What follows are calculated lattice parameter a and density for 11 crystals of space group C2/m that contain iron. I did the calculations in the chgnet package at the CHGNet 0.3.0 level. The column with the mean atomic mass is taken from the formula, not from the calculations.

```
crystal      a (Å)  mean atomic mass (u)  density (g/cm³)
Na2CrFeF6  10.3953                 26.78              3.6
Na2MnFeF6  10.4253                 27.08              3.6
Na2FeCoF6  10.3042                 27.47              3.7
CaFeClO2   10.1103                 32.67              3.2
Ti4FeS8    11.0810                 38.75              3.8
CaFeBrO2   10.2939                 41.56              3.9
MnFe6      10.7031                 55.72              8.9
Fe3Ni2     11.4896                 56.98              8.3
FeNi        8.3204                 57.27              8.5
FeNi4       8.2379                 58.12              8.9
Zn13Fe     10.9134                 64.70              7.3
```

In this table, mean atomic mass does not follow lattice parameter a in any consistent direction.